Calculated density, maximum atomic spin moment, degree of spin polarisation near the Fermi level and Fermi velocity of crystals of two elements

The table that follows gathers 7 crystals of two elements together with their density, maximum atomic spin moment, degree of spin polarisation near the Fermi level and Fermi velocity. The values are not measured but calculated, with BEEF-vdW as implemented in VASP.

| crystal | density (g/cm³) | max. spin moment of an atom (μB) | degree of spin polarisation (%) | mean Fermi velocity (×10⁵ m/s) |
|---|---|---|---|---|
| Ni2Pt (CdI2 type) | 13.269 | 0.747 | 76.27 | 2.77 |
| CoNi2 (CdI2 type) | 8.849 | 1.744 | 75.72 | 2.92 |
| CoNi (WC type) | 8.868 | 1.725 | 73.24 | 3.01 |
| FeCo (CsCl type) | 8.218 | 2.796 | 62.27 | 3.72 |
| CoPt3 (Cu3Au type) | 17.929 | 2.040 | 40.10 | 3.08 |
| VCo2 (Immm) | 8.145 | 1.016 | 38.04 | 2.37 |
| TiCu3 (Cu3Au type) | 7.159 | 0.862 | 37.15 | 2.44 |

Of the crystals in the table, FeCo has the highest Fermi velocity, 3.72 ×10⁵ m/s, and VCo2 the lowest, 2.37 ×10⁵ m/s. There is a tendency, though not a strict one, for the maximum atomic spin moment to increase with the Fermi velocity. A counterexample: Ni2Pt (Fermi velocity 2.77 ×10⁵ m/s, maximum atomic spin moment 0.747 μB) and VCo2 (Fermi velocity 2.37 ×10⁵ m/s, maximum atomic spin moment 1.016 μB). The Fermi velocity of Ni2Pt is higher, yet its maximum atomic spin moment is smaller.